I calculated density, elastic constant C11, transverse speed of sound and elastic constant C13 for 14 crystals of space group P6_3/mmc with PET-OMat-S, using UPET 0.3.1. The results are collected in the table below.

```
crystal   density (g/cm³)  C11 (GPa)  transverse speed of sound (km/s)  C13 (GPa)
Na3As                 2.3         42                              2.30       5.64
GdCrGe3               7.7        178                              2.41      63.20
HfNb4C3               8.7        334                              2.83     115.20
Mg                    1.8         54                              3.06      15.09
Al3Rh                 4.9        219                              3.24      51.07
Ni2Mo                 9.7        382                              3.28     156.63
Nb2CrCo3              8.9        345                              3.30     123.82
Nb2AlN                6.6        238                              3.47     160.59
Nb2Al3Pt              8.1        285                              3.49      94.84
Ti4CrN3               5.3        343                              4.25     131.30
Ti3CrC2               5.0        359                              4.36     141.47
V2AlN                 5.0        287                              4.64     121.96
MoN                   9.0        582                              4.74     216.15
ScMoC2                6.2        434                              4.78     147.63
```

Crystals with a higher elastic constant C11 mostly have a higher elastic constant C13 as well. Nb2CrCo3 and Nb2AlN are an exception. Nb2CrCo3 has the higher elastic constant C11 (345 GPa against 238 GPa). Yet its elastic constant C13 is lower, at 123.82 GPa against 160.59 GPa. The mean elastic constant C13 is 173.47 GPa for the 3 crystals that contain molybdenum and 93.11 GPa for those that do not.